**Table of band gap and maximum atomic spin moment for crystals of space group R3**

For 10 crystals of space group R3, the band gap and maximum atomic spin moment were calculated with r2SCAN using GPAW. The values are given below. The structures used were not relaxed with the present method but had been relaxed earlier with PBEsol. The mean atomic mass in the table is not a result of the calculations but follows directly from the formula.

| crystal | mean atomic mass (u) | band gap (eV) | max. spin moment of an atom (μB) |
|---|---|---|---|
| BaHfFe2O6 | 52.35 | 1.742 | 3.94 |
| BaZrFe2O6 | 43.62 | 1.740 | 3.93 |
| BaTiFe2O6 | 39.29 | 1.555 | 3.91 |
| InFe3O6 | 37.83 | 1.499 | 4.01 |
| Sc2TiBiO6 | 44.28 | 0.571 | 0.26 |
| VIr3O6 | 72.36 | 0.495 | 1.82 |
| Ti3VO6 | 29.05 | 0.000 | 1.95 |
| FeRuBi2O6 | 67.09 | 0.000 | 3.90 |
| MnBe3CdAu3 | 98.16 | 0.000 | 3.94 |
| MnBe3Au3Hg | 109.18 | 0.000 | 3.97 |

No consistent tendency linking band gap to maximum atomic spin moment can be made out from these data. Of all entries, InFe3O6 has the largest maximum atomic spin moment, at 4.01 μB, while Sc2TiBiO6 has the smallest maximum atomic spin moment, at 0.26 μB. A steady increase in maximum atomic spin moment is seen when one element is replaced by the next one down its group: BaTiFe2O6 3.91 μB, BaZrFe2O6 3.93 μB, BaHfFe2O6 3.94 μB.